### Crystals of four elements: calculated Poisson's ratio, volume per atom, transverse speed of sound and Young's modulus

For 13 crystals of four elements, the Poisson's ratio, volume per atom, transverse speed of sound and Young's modulus were computed with Stillinger-Weber. The program used was LAMMPS. The table summarises the results.

| crystal | structure | Poisson's ratio | volume per atom (Å³) | transverse speed of sound (km/s) | Young's modulus (GPa) |
|---|---|---|---|---|---|
| Zn3Cd2SeS4 | Cm | 0.295 | 22.4 | 2.715 | 89 |
| Zn4CdSeS4 | Cm | 0.317 | 21.5 | 2.645 | 83 |
| Cd3HgTe3S | R3m | 0.302 | 31.5 | 1.838 | 55 |
| Zn2CdHgTe4 | P-42m | 0.329 | 31.0 | 1.692 | 49 |
| Cd12TeSeS10 | P1 | 0.234 | 25.8 | 2.741 | 93 |
| ZnCd2HgS4 | P1 | 0.288 | 23.6 | 2.441 | 84 |
| Cd5HgSe4S2 | P3m1 | 0.262 | 26.8 | 2.311 | 80 |
| ZnHg3Te2S2 | Cm | 0.353 | 27.6 | 1.630 | 53 |
| Cd2HgSe2S | P3m1 | 0.278 | 26.9 | 2.133 | 74 |
| Zn5HgSe2S4 | P3m1 | 0.340 | 21.7 | 2.373 | 78 |
| Zn4TeSe2S | Cm | 0.315 | 23.6 | 2.560 | 89 |
| Zn4TeSe2S | P1 | 0.313 | 23.6 | 2.572 | 89 |
| Cd2Hg2SeS3 | Cm | 0.287 | 25.7 | 2.164 | 78 |

In most cases, a crystal whose transverse speed of sound is higher also has a Young's modulus that is higher. Not every crystal fits this picture. For Zn4CdSeS4 the transverse speed of sound is 2.645 km/s, which is higher than the 2.560 km/s of Zn4TeSe2S (Cm), but for Zn4TeSe2S (Cm) the Young's modulus is 89 GPa, and that of Zn4CdSeS4, 83 GPa, is lower. Of the crystals in the table, Cd12TeSeS10 has the highest Young's modulus, 93 GPa, and Zn2CdHgTe4 has the lowest, 49 GPa.